The table below lists the volumes per atom of 13 crystals that contain phosphorus, calculated with PBE in VASP 6.6.1. The column for mean atomic mass is computed from the formula of each crystal and is independent of the method used.

| crystal | structure | volume per atom (Å³) | mean atomic mass (u) |
|---|---|---|---|
| BP2 | I4/mcm | 11.61 | 24 |
| InP2N3 | P4mm | 12.68 | 36 |
| PN2 | Ibam | 13.10 | 20 |
| ZnB2P | P4/nmm | 14.11 | 29 |
| CuP3 | Cu3Au type | 14.32 | 39 |
| LiIrP4 | F-43m | 14.55 | 54 |
| Al3BP2 | P6/mmm | 18.05 | 26 |
| GeP4 | Im-3m | 18.91 | 39 |
| Ga2P | F-43m | 20.66 | 57 |
| ReP2 | I4/mmm | 22.59 | 83 |
| BiP | Cmcm | 26.29 | 120 |
| Nb2GaP3 | P4/mmm | 27.35 | 58 |
| Ba3SbP | Pm-3m | 45.69 | 113 |

No crystal in the table exceeds the volume per atom of Ba3SbP, which is 45.69 Å³, and none falls below that of BP2, which is 11.61 Å³. A higher mean atomic mass mostly goes together with a larger volume per atom in this table. The tendency does not hold for InP2N3 and Al3BP2: with 36 u the mean atomic mass of InP2N3 is higher than the 26 u of Al3BP2, while the volume per atom of InP2N3, 12.68 Å³, is smaller than that of Al3BP2, 18.05 Å³. It is known that PBE generally overestimates volumes by a small amount, which leads to slightly underestimated densities.